## Band gap, volume per atom and formation energy of crystals of space group R3m

The table lists the band gap, volume per atom and formation energy of 9 crystals of space group R3m. All values were calculated with revPBE+D3(BJ) in CP2K 2026.2.

\begin{tabular}{lrrr}
\hline
crystal & band gap (eV) & volume per atom (Å³) & formation energy (eV/atom) \\
\hline
Al2SbP & 0.5 & 23.82 & -0.219 \\
Zn2Cd3SeS4 & 0.7 & 23.17 & -0.720 \\
SnPbSbP & 0.4 & 35.64 & 0.196 \\
Rb4ZnAsP & 0.8 & 39.79 & -0.335 \\
GaB6Sb2As5 & 0.0 & 15.74 & 0.176 \\
Al2AsP & 1.4 & 20.90 & -0.453 \\
Hg3Pb5Se4S4 & 0.0 & 33.31 & -0.262 \\
Ga4InAs3P2 & 0.7 & 22.62 & -0.289 \\
Al6GaSb2As5 & 0.5 & 24.00 & -0.245 \\
\hline
\end{tabular}

The table shows a trend. Where the band gap is larger, the formation energy is mostly lower. Al2SbP is an exception. Its band gap is larger than that of Hg3Pb5Se4S4 (0.5 eV against 0.0 eV). Yet its formation energy is higher: −0.219 eV/atom against −0.262 eV/atom. Some of these crystals exist only on paper. The calculations do not show which ones can be made.